### Crystals that contain molybdenum: calculated effective hole mass and volume per atom

For 7 crystals that contain molybdenum, the table lists the effective hole mass and volume per atom as computed with rev-vdW-DF2. I ran all calculations in VASP.

```
crystal       structure  hole mass (mₑ)  volume per atom (Å³)
Mo2SeS3            P3m1            0.85                18.201
WMoSe3S            P3m1            0.91                19.879
Mo4Se5S3             Cm            0.92                19.560
W3MoTe2Se2S4         Pm            1.05                20.478
Mo2TeSe3           Imm2            1.24                21.747
Mo4Te5Se3            Cm            1.76                23.539
WMo3Te6S2            Pm            1.82                23.610
```

The effective hole mass ranges from 0.85 mₑ for Mo2SeS3 to 1.82 mₑ for WMo3Te6S2. A larger effective hole mass mostly goes along with a larger volume per atom in this set. Compare Mo4Se5S3 and WMoSe3S. The effective hole mass of Mo4Se5S3 is larger (0.92 mₑ against 0.91 mₑ), but its volume per atom is smaller (19.560 Å³ against 19.879 Å³), contrary to the tendency. Among the crystals, 4 contain tellurium. Their mean effective hole mass is 1.47 mₑ, compared with 0.89 mₑ for the others.